Calculated elastic constant C44 and volume per atom of crystals that contain cobalt

Using SIESTA with PBE, the elastic constant C44 and volume per atom were computed for 13 crystals that contain cobalt. The table below summarises the results.

```
crystal      structure  C44 (GPa)  volume per atom (Å³)
Al3Co           P4/mmm         12                 14.17
HfCo         CsCl type         66                 15.82
CoSi2         fluorite         84                 12.97
Al3Co       Cu3Au type         66                 13.65
CoPtSi    half-Heusler         53                 14.01
NbCoRu2         P4/mmm        171                 13.93
FeCo         CsCl type        146                 11.62
CoRu2W          P4/mmm        218                 13.54
TiCo2Hg        Heusler         52                 13.99
CdCoO2           P-4m2         19                 13.93
TiCo         CsCl type         66                 13.26
Co3PtSi4            R3         78                 11.88
NbCoPb    half-Heusler         46                 18.68
```

Crystals with a higher elastic constant C44 tended to have a smaller volume per atom. One exception was HfCo, whose elastic constant C44 of 66 GPa was higher than the 19 GPa of CdCoO2, while its volume per atom, 15.82 Å³, was larger than that of CdCoO2, 13.93 Å³. The highest elastic constant C44 in the table was that of CoRu2W (218 GPa), and the lowest was that of Al3Co (P4/mmm) (12 GPa).